# Table of density of states near the Fermi level, band gap and volume per atom for crystals that contain indium

For 8 crystals that contain indium I give here the density of states near the Fermi level, band gap and volume per atom. The values come from my own calculations with r2SCAN+D3(BJ), run in VASP.

```
crystal       structure  DOS within 0.2 eV of the Fermi level (states/eV per atom)  band gap (eV)  volume per atom (Å³)
In3SbTe6            R3m                                                      0.196           0.00                31.582
AlIn        zinc blende                                                      0.719           0.00                30.367
In2Se3              R3m                                                      0.581           0.00                27.525
BaIn2AuGe          I4mm                                                      0.300           0.00                25.472
GaIn2SeS3          P3m1                                                      0.424           0.00                24.651
AlIn4As3N2          R3m                                                      0.132           0.00                21.464
Al2In2SbN3         P3m1                                                      0.123           0.00                16.363
InB2AsN2           P3m1                                                      0.122           0.00                10.718
```

The largest volume per atom in the table belongs to In3SbTe6 (31.582 Å³), the smallest to InB2AsN2 (10.718 Å³). A larger volume per atom mostly goes with a higher density of states near the Fermi level in this table. The density of states near the Fermi level of In3SbTe6 is lower than that of In2Se3 (0.196 states/eV per atom against 0.581 states/eV per atom), even though In3SbTe6 has the larger volume per atom (31.582 Å³ against 27.525 Å³). Taking only the 3 crystals that contain nitrogen, I get a mean volume per atom of 16.182 Å³. For the rest the mean is 27.919 Å³.